The following table covers 10 crystals of three elements. The formation energy and minimum optical phonon frequency given there were calculated in MACE with MACE-MPA-0.

```
crystal    structure  formation energy (eV/atom)  min. optical phonon at Γ (cm⁻¹)
AlCoAg          P3m1                       0.069                               71
LiNb2O5         Cmmm                      −2.521                             −285
Fe3Cu3Sb2      P-4m2                       0.167                               74
LaSbTe3       P2_1/m                      −0.786                              −32
Ti3Fe3Sn2      P-6m2                      −0.132                               67
TiNb3O8         C2/m                      −2.733                             −153
TaAl3Ag2        P4mm                      −0.035                               47
Li6ZnCl8       Fm-3m                      −1.772                               91
CaPbO3        I4/mcm                      −1.795                             −188
AlGaSe5          I-4                      −0.469                              −42
```

Of the crystals in the table, Fe3Cu3Sb2 has the highest formation energy, at 0.167 eV/atom, and TiNb3O8 has the lowest formation energy, at −2.733 eV/atom. There is a general tendency for the formation energy to be higher where the minimum optical phonon frequency is higher. An exception can be seen in Li6ZnCl8, whose minimum optical phonon frequency (91 cm⁻¹) is higher than that of TaAl3Ag2 (47 cm⁻¹), while its formation energy (−1.772 eV/atom) is lower than that of TaAl3Ag2 (−0.035 eV/atom). For the phonon frequencies in the table, a minus sign marks an imaginary frequency. A structure with such a frequency is not stable as it stands.